**Calculated volume per atom, density and formation energy for a set of crystals that contain vanadium**

Below are 14 crystals that contain vanadium with their volume per atom, density and formation energy. The values were calculated with PBE, using VASP. The mean atomic masses are taken from the formulas and were not calculated.

\begin{tabular}{lrrrr}
\hline
crystal & volume per atom (Å³) & density (g/cm³) & mean atomic mass (u) & formation energy (eV/atom) \\
\hline
Ta3VS10 (P4mm) & 33.33 & 3.3 & 65 & -0.469 \\
VCrS4 (I-4) & 25.34 & 2.5 & 39 & -0.498 \\
Ti3VSi3Ge (Pm) & 14.84 & 4.9 & 44 & -0.606 \\
HfVSi4 (Amm2) & 14.79 & 6.4 & 57 & -0.396 \\
VWGe (I4mm) & 14.73 & 11.5 & 102 & -0.018 \\
VPd3 (I4/mmm) & 14.72 & 10.4 & 93 & -0.258 \\
VW2Si3Ge3 (Cm) & 14.32 & 9.3 & 80 & -0.160 \\
HfTiV2O8 (P2) & 11.97 & 5.3 & 38 & -2.785 \\
VCoNi3Mo (C2) & 11.85 & 8.9 & 64 & -0.128 \\
HfVGe2O8 (C222) & 11.85 & 5.9 & 42 & -2.188 \\
Na2VFeO4 (C2/m) & 10.69 & 4.2 & 27 & -1.752 \\
Ta2VC3 (I4/mmm) & 10.65 & 11.7 & 75 & -0.570 \\
TaNb2VN4 (R3m) & 10.33 & 9.5 & 59 & -0.951 \\
TaV2C3 (Immm) & 9.84 & 9.0 & 53 & -0.508 \\
\hline
\end{tabular}

As a tendency, a higher mean atomic mass goes with a higher formation energy. Compare Ta2VC3 with HfVSi4: mean atomic mass 75 u against 57 u, formation energy -0.570 eV/atom against -0.396 eV/atom. The mean atomic mass of Ta2VC3 is higher, and still its formation energy is lower. TaNb2VN4 is another exception. Its mean atomic mass is higher than that of VCrS4 (59 u against 39 u), yet its formation energy is lower (-0.951 eV/atom against -0.498 eV/atom). Of the crystals, 3 contain oxygen. Their mean formation energy is -2.242 eV/atom, that of the others -0.415 eV/atom.